Overview of density and volume per atom in crystals that contain oxygen

Values of density and volume per atom were calculated for 14 crystals that contain oxygen using SCAN in VASP and are tabulated here.

| crystal | structure | density (g/cm³) | volume per atom (Å³) |
|---|---|---|---|
| ZrPbSeO2 | P4/mmm | 7.201 | 18.88 |
| AlPO4 | I-4 | 2.209 | 15.28 |
| Ba2ScTaO6 | Pmm2 | 7.053 | 14.05 |
| KHf2BiO6 | Pmm2 | 8.404 | 13.85 |
| SiO2 | P6_222 | 2.446 | 13.60 |
| CaSeO4 | I4_1/a | 4.111 | 12.32 |
| Ta3RuO8 | Cmmm | 9.305 | 11.48 |
| HfO2 | P4_2/nmc | 10.717 | 10.87 |
| LaAlO3 | cubic perovskite | 6.584 | 10.79 |
| ZrHfSi2O8 | I-4m2 | 5.843 | 10.75 |
| MgCr2O4 | spinel | 4.396 | 10.38 |
| HfTiGe2O8 | P-1 | 6.674 | 10.36 |
| GeO2 | rutile | 6.207 | 9.33 |
| SiGeO4 | Cmmm | 5.345 | 8.53 |

No consistent trend links the volume per atom to the density across these crystals. The density follows from two quantities: the mean atomic mass in u divided by the volume per atom in Å³, times 1.6605 for a result in g/cm³. HfO2 and LaAlO3 have nearly the same volume per atom (10.87 Å³ and 10.79 Å³) but clearly different density (10.717 g/cm³ and 6.584 g/cm³). The 4 crystals that contain hafnium have a mean density of 7.910 g/cm³, against 5.486 g/cm³ for the others. Across the table, HfO2 is at the top end of the density range with 10.717 g/cm³, and AlPO4 is at the bottom end with 2.209 g/cm³.